**Films that contain silicon: calculated surface energy and mean nearest-neighbour distance**

We calculate the surface energy and mean nearest-neighbour distance of 7 films that contain silicon with MACE-MPA-0+D3(BJ) in MACE, and the table below gives the results.

| crystal | crystal structure | film | surface energy (J/m²) | mean nearest-neighbour distance (Å) |
|---|---|---|---|---|
| Si3N4(0001) | P6_3/m | 4.4 Å | 3.019 | 1.671 |
| Al2Ga2SiO8(001) | C2/m | 7.5 Å | 1.581 | 1.804 |
| ZnSiN2(11-20) | P3m1 | 7.7 Å | 1.446 | 1.769 |
| Lu2Si2O7(110) | C2/m | 5.3 Å | 1.417 | 1.731 |
| SiSnC2(10-10) | P6_3mc | 11.6 Å | 1.328 | 1.938 |
| SrSi2(001) | P4_132 | 6.5 Å | 0.983 | 2.626 |
| CdAg2SiTe4(100) | I-42m | 6.3 Å | 0.418 | 2.618 |

Si3N4(0001) has the highest surface energy in the table, 3.019 J/m², and CdAg2SiTe4(100) has the lowest surface energy, 0.418 J/m². We see mean nearest-neighbour distance and surface energy move in opposite directions in most rows: a crystal with a larger mean nearest-neighbour distance usually has a lower surface energy. Al2Ga2SiO8(001) and Lu2Si2O7(110) go against this tendency. The mean nearest-neighbour distance of Al2Ga2SiO8(001) is larger (1.804 Å against 1.731 Å), yet its surface energy is higher (1.581 J/m² against 1.417 J/m²).